Hydrogen interstitials: defect formation energy and maximum shift of a host atom

This table collects calculated values for 10 hydrogen interstitials. The properties shown are defect formation energy and maximum shift of a host atom, and every value comes from PBEsol calculations in GPAW.

```json
[
  {"crystal": "Al", "crystal structure": "hcp", "defect": "H interstitial, cell of 49 atoms", "defect formation energy (eV)": 0.568, "max. shift of a host atom (Å)": 0.054},
  {"crystal": "Al4Cu", "crystal structure": "I4/mmm", "defect": "H interstitial, cell of 26 atoms", "defect formation energy (eV)": 0.595, "max. shift of a host atom (Å)": 0.128},
  {"crystal": "GaCuS2", "crystal structure": "I-42d", "defect": "H interstitial, cell of 33 atoms", "defect formation energy (eV)": 1.526, "max. shift of a host atom (Å)": 0.442},
  {"crystal": "ZnTe", "crystal structure": "I-4m2", "defect": "H interstitial, +1.6% biaxial strain in the (001) plane, cell of 33 atoms", "defect formation energy (eV)": 1.857, "max. shift of a host atom (Å)": 0.237},
  {"crystal": "Al3Ga2", "crystal structure": "Immm", "defect": "H interstitial, cell of 36 atoms", "defect formation energy (eV)": 0.504, "max. shift of a host atom (Å)": 0.166},
  {"crystal": "NiPtF6", "crystal structure": "R-3", "defect": "H interstitial, cell of 33 atoms", "defect formation energy (eV)": 0.179, "max. shift of a host atom (Å)": 0.268},
  {"crystal": "Ga3Sb2As", "crystal structure": "P3m1", "defect": "H interstitial, cell of 25 atoms", "defect formation energy (eV)": 1.214, "max. shift of a host atom (Å)": 0.484},
  {"crystal": "GaB2As3", "crystal structure": "P3m1", "defect": "H interstitial, cell of 25 atoms", "defect formation energy (eV)": 1.072, "max. shift of a host atom (Å)": 0.423},
  {"crystal": "SiC", "crystal structure": "wurtzite", "defect": "H interstitial, cell of 49 atoms", "defect formation energy (eV)": 2.594, "max. shift of a host atom (Å)": 0.029},
  {"crystal": "ZnCdSeS", "crystal structure": "P3m1", "defect": "H interstitial, cell of 37 atoms", "defect formation energy (eV)": 1.692, "max. shift of a host atom (Å)": 1.239}
]
```

It is natural to ask whether the defect formation energy and the maximum shift of a host atom are linked. For the crystals in this table, there is no clear sign that they are. The crystal with the highest defect formation energy is the H interstitial in SiC (2.594 eV), and the one with the lowest defect formation energy is the H interstitial in NiPtF6 (0.179 eV). For these defects, which are all neutral, the energies are based on exchanging atoms with the pure elements.